This table collects the calculated ionisation energy and minimum direct gap of 6 films with (010) faces that contain nitrogen. All values come from PBEsol calculations carried out in Quantum ESPRESSO.

```
crystal          crystal structure                     film  ionisation energy (eV)  minimum direct gap (eV)
Sc2AlIn2N5(010)               Imm2                    4.5 Å                   4.264                    1.015
ScGaIn2N4(010)                   –   9 Å, Ga at the surface                   4.714                    0.428
AlGaIn4N6(010)                  Cm                   15.3 Å                   5.280                    0.663
AlB3PN3(010)                    Cm                    4.2 Å                   5.335                    0.680
Al2GaInN4(010)                   –  12 Å, Ga at the surface                   5.590                    1.508
B4PN3(010)                      Cm                    6.8 Å                   5.626                    2.500
```

At 5.626 eV, the ionisation energy of B4PN3(010) is the highest in the table. The ionisation energy of Sc2AlIn2N5(010), at 4.264 eV, is the lowest. Where the minimum direct gap is larger, the ionisation energy is generally higher too. The tendency does not hold for Sc2AlIn2N5(010) and AlGaIn4N6(010). Here the crystal with the larger minimum direct gap, Sc2AlIn2N5(010) (1.015 eV against 0.663 eV), has the lower ionisation energy (4.264 eV against 5.280 eV).